Computed outward shift of the neighbours, maximum gap near the Fermi level and maximum shift of a host atom for point defects in crystals that contain sulfur

Each row of the table is one of 7 point defects in crystals that contain sulfur, and the columns give the outward shift of the neighbours, maximum gap near the Fermi level and maximum shift of a host atom. These values were obtained by calculation with PBEsol in CP2K.

| crystal | crystal structure | defect | mean outward shift of neighbours (Å) | max. gap near the Fermi level (eV) | max. shift of a host atom (Å) |
|---|---|---|---|---|---|
| LiHS | Pmc2_1 | S vacancy (site 2 of 2), cell of 23 atoms | -1.596 | 3.42 | 1.60 |
| SrBiS2F | – | F vacancy, sheet, cell of 19 atoms | 0.185 | 1.13 | 0.46 |
| Cd2SeS | P3m1 | Se vacancy (site 2 of 2), cell of 31 atoms | -0.265 | 0.98 | 0.53 |
| ZnCd3SeS3 | P3m1 | Se-on-S antisite (site 2 of 3), cell of 32 atoms | 0.082 | 0.98 | 0.12 |
| ZnCd5Se5S | Pm | Zn-on-Cd antisite (site 5 of 5), cell of 24 atoms | -0.146 | 0.42 | 0.17 |
| Ge3TeSeS | P3m1 | Se vacancy, cell of 23 atoms | -0.205 | 0.27 | 0.71 |
| Ge4Te3S | Pm | Ge vacancy (next to 2 S and 2 Te), cell of 31 atoms | 0.058 | 0.21 | 0.54 |

Start by finding the ends of the range. The S vacancy in LiHS has the largest maximum shift of a host atom in the table, 1.60 Å, and the Se-on-S antisite in ZnCd3SeS3 has the smallest maximum shift of a host atom, 0.12 Å. Sort the rows by maximum shift of a host atom and the outward shift of the neighbours mostly drops as you go, so a larger maximum shift of a host atom usually means a smaller outward shift of the neighbours. The trend breaks for the F vacancy in SrBiS2F and the Se-on-S antisite in ZnCd3SeS3: the F vacancy in SrBiS2F has a larger maximum shift of a host atom (0.46 Å, against 0.12 Å for the Se-on-S antisite in ZnCd3SeS3), but the outward shift of the neighbours of the F vacancy in SrBiS2F is larger, at 0.185 Å against 0.082 Å. Averaged over the 3 crystals that contain cadmium, the maximum shift of a host atom is 0.27 Å, compared with 0.83 Å for the remaining crystals.